# Crystals that contain gallium: minimum direct gaps

Using VASP and RPBE, the minimum direct gaps were calculated for 11 crystals that contain gallium. The results are tabulated below. The geometries were taken from an earlier relaxation performed with PBE. The mean atomic mass is not a calculated result but follows directly from the chemical formula.

```
crystal     structure  mean atomic mass (u)  minimum direct gap (eV)
Ga2Cu2Se3S         C2                  66.9                    0.229
GaAlSb2           R3m                  85.1                    0.258
AlGaIn2N4          Cm                  47.8                    0.616
Al2Ga6P7N          Pm                  43.9                    0.827
AlGaIn2S6          R3                  51.9                    0.909
Ga2InN3        I4/mmm                  49.4                    1.208
GaIn3O6            R3                  51.0                    1.394
AlGaIn2O6          R3                  42.2                    2.078
AlGa2N3          P3m1                  34.7                    2.182
GaAlN2           P3m1                  31.2                    2.638
YAl6GaO12          P1                  25.6                    4.051
```

In general, the mean atomic mass falls as the minimum direct gap rises, though not in every case. GaIn3O6 and Al2Ga6P7N run counter to this tendency. GaIn3O6 has the larger minimum direct gap of the two, 1.394 eV against 0.827 eV, but a higher mean atomic mass, 51.0 u against 43.9 u. Among the crystals listed, YAl6GaO12 has the largest minimum direct gap, at 4.051 eV, while Ga2Cu2Se3S has the smallest, at 0.229 eV. For the 3 entries that contain oxygen, the minimum direct gap averages 2.508 eV. The corresponding mean for the other entries is 1.108 eV.